This table holds calculated band gap, volume per atom and density for 13 crystals of space group R3m. The method was r2SCAN, and the program GPAW 26.7.0. The column for mean atomic mass is obtained from the formula of each crystal and not from the calculations.

| crystal | band gap (eV) | volume per atom (Å³) | density (g/cm³) | mean atomic mass (u) |
|---|---|---|---|---|
| ZnBiAsSe | 0.42 | 29.6 | 6.003 | 107 |
| SrMgTeSe | 2.45 | 28.6 | 4.628 | 80 |
| In2AuSn2Sb | 0.00 | 27.6 | 7.883 | 131 |
| Zn4Te3Se | 1.18 | 26.9 | 5.585 | 90 |
| GaInAsP | 0.75 | 24.3 | 4.960 | 73 |
| AlBSb2 | 0.00 | 23.6 | 4.944 | 70 |
| Ga2AsP | 1.45 | 21.7 | 4.695 | 61 |
| LiBSe2 | 0.26 | 18.2 | 4.005 | 44 |
| TiTaW5Mo | 0.00 | 16.1 | 16.026 | 155 |
| KNO3 | 3.56 | 15.0 | 2.240 | 20 |
| KNbO3 | 3.05 | 13.0 | 4.593 | 36 |
| ZrHfCN | 0.00 | 12.3 | 9.965 | 74 |
| ZnGeN2 | 0.00 | 11.5 | 5.977 | 42 |

In general, the density is lower where the band gap is larger. Compared with AlBSb2, ZnBiAsSe has a larger band gap, 0.42 eV against 0.00 eV. Its density, however, is higher: 6.003 g/cm³ against 4.944 g/cm³.